# Transverse speed of sound, elastic constant C44 and band gap across crystals that contain gallium

For 10 crystals that contain gallium, the transverse speed of sound, elastic constant C44 and band gap were calculated with PBE. The calculations were run in the unnamed plane-wave code, and the results are collected in the table below.

| crystal | structure | transverse speed of sound (km/s) | C44 (GPa) | band gap (eV) |
|---|---|---|---|---|
| Sc3GaN4 | I4/mmm | 5.3 | 156.5 | 0.594 |
| Ba2GaSbO6 | P4/mmm | 3.5 | 93.3 | 0.000 |
| Sc2AlGaO6 | R3 | 4.3 | 76.9 | 4.539 |
| LaAl2GaO6 | R3 | 3.8 | 64.4 | 3.747 |
| GaAs | zinc blende | 2.8 | 51.2 | 0.160 |
| Ga7Sb3P4 | R3 | 2.9 | 35.7 | 0.605 |
| Ga7Sb3AsP3 | R3 | 2.8 | 34.5 | 0.419 |
| Ga2SbAs | R3m | 2.5 | 29.7 | 0.000 |
| GaIn2As2P | P3m1 | 2.4 | 26.7 | 0.000 |
| Ga2InSbAs2 | P3m1 | 2.3 | 26.6 | 0.000 |

In general, the elastic constant C44 rises with the transverse speed of sound, though not in every case. Sc2AlGaO6 and Ba2GaSbO6 run against this tendency. Sc2AlGaO6 has the higher transverse speed of sound (4.3 km/s against 3.5 km/s), yet its elastic constant C44 is lower (76.9 GPa against 93.3 GPa). Averaged over the 5 crystals that contain arsenic, the elastic constant C44 is 33.7 GPa. The remaining crystals average 85.4 GPa.